## Calculated Fermi velocities of crystals that contain tellurium

The table below lists the Fermi velocities of 6 crystals that contain tellurium, as calculated with LDA in Elk. All calculations start from structures that had previously been relaxed with rev-vdW-DF2. It should be stated that the mean atomic mass follows from the formula alone and is not a calculated quantity.

```
crystal	structure	mean Fermi velocity (×10⁵ m/s)	mean atomic mass (u)
TiSiTe2	Pmm2	2.35	83
MoTe2	CdI2 type	3.28	117
CdSnTe2	P4mm	4.63	122
PtTeSe	P3m1	5.18	134
CdTe	rock salt	5.75	120
SnTe	NiAs type	6.04	123
```

At the upper end of the range, SnTe reaches a Fermi velocity of 6.04 ×10⁵ m/s. At the lower end stands TiSiTe2, with 2.35 ×10⁵ m/s. On the whole, Fermi velocity and mean atomic mass move in the same direction across the table, although individual crystals depart from this. This does not hold for CdTe and CdSnTe2. The Fermi velocity is 5.75 ×10⁵ m/s for CdTe and 4.63 ×10⁵ m/s for CdSnTe2, while the mean atomic mass is 120 u and 122 u, so the mean atomic mass of CdTe is lower.